# Crystals that contain niobium: density, density of states near the Fermi level and formation energy

Using CP2K 2026.2 and the optB88-vdW method, we computed the density, density of states near the Fermi level and formation energy for 18 crystals that contain niobium, and the table gathers them in one place.

| crystal | density (g/cm³) | DOS within 0.2 eV of the Fermi level (states/eV per atom) | formation energy (eV/atom) |
|---|---|---|---|
| NbSnS4 (P-6m2) | 4.42 | 0.597 | −0.701 |
| Nb2PdS6 (C2/m) | 4.51 | 0.165 | −1.024 |
| NbSiC2 (P-4m2) | 4.78 | 0.703 | 0.180 |
| TiNbSi2Ge2 (C2) | 5.98 | 0.347 | −0.281 |
| ZrNb2RuSi4 (Pm) | 6.46 | 0.598 | −0.449 |
| Zr3NbSi2Ge2 (Pm) | 6.55 | 0.446 | −0.633 |
| TiNb2N3 (P-3m1) | 7.32 | 0.449 | −1.502 |
| TaNbTe2Se2 (P3m1) | 7.37 | 0.979 | −0.582 |
| NbWSe4 (P-6m2) | 7.40 | 0.479 | −0.700 |
| Nb4Te3 (R-3m) | 7.99 | 1.053 | 0.128 |
| Nb2Mo3 (I4/mmm) | 9.37 | 0.546 | −0.083 |
| NbWSiC (R3m) | 9.47 | 0.777 | −0.141 |
| TaNb2C3 (Immm) | 9.92 | 0.337 | −0.700 |
| TaNb2N3 (Immm) | 10.45 | 0.468 | −1.230 |
| TaNbCN (P-6m2) | 11.00 | 0.513 | −0.879 |
| NbWC (R3m) | 12.00 | 0.614 | −0.264 |
| Ta3Nb2 (I4/mmm) | 13.30 | 1.441 | 0.000 |
| Ta5Nb (Pmmm) | 14.90 | 1.131 | 0.166 |

The highest density of states near the Fermi level belongs to Ta3Nb2 (1.441 states/eV per atom), while Nb2PdS6 has the lowest (0.165 states/eV per atom). As a rule of thumb, the density of states near the Fermi level follows the formation energy here. A crystal whose formation energy is higher mostly has a density of states near the Fermi level that is higher. One exception is TiNbSi2Ge2. Its formation energy of −0.281 eV/atom is higher than the −0.701 eV/atom of NbSnS4, but its density of states near the Fermi level, at 0.347 states/eV per atom, is lower than that of NbSnS4, at 0.597 states/eV per atom.

One limitation applies throughout: calculations like these do not establish that each crystal can be made, and some are purely hypothetical.